Formation energy and Debye temperature of crystals that contain silver

The formation energy and Debye temperature shown below were not measured but calculated, with PET-OMat-S in UPET, for 11 crystals that contain silver.

\begin{tabular}{lrrr}
\hline
crystal & structure & formation energy (eV/atom) & elastic Debye temperature (K) \\
\hline
AgAuI2 & R3m & -0.21 & 100 \\
CuAg2Sn & Pmm2 & 0.04 & 186 \\
LiAgPbN2 & P-4m2 & 0.58 & 194 \\
VAg8 & I4/mmm & 0.14 & 199 \\
In3NiAg & P3m1 & -0.06 & 216 \\
CoCuAgPt & Pmmm & 0.15 & 236 \\
Al4AgAu2Pt & P2\_1 & -0.46 & 247 \\
YAg3B & Pm-3m & 0.11 & 255 \\
CoCuAg & Imm2 & 0.34 & 282 \\
Cu2AgIr & P2/m & 0.22 & 285 \\
AlAgRhRu & F-43m & -0.04 & 312 \\
\hline
\end{tabular}

Reading down the column, we find that the Debye temperature is highest for AlAgRhRu, at 312 K, and lowest for AgAuI2, at 100 K. If we compare the Debye temperature with the formation energy, no clear pattern appears in these data.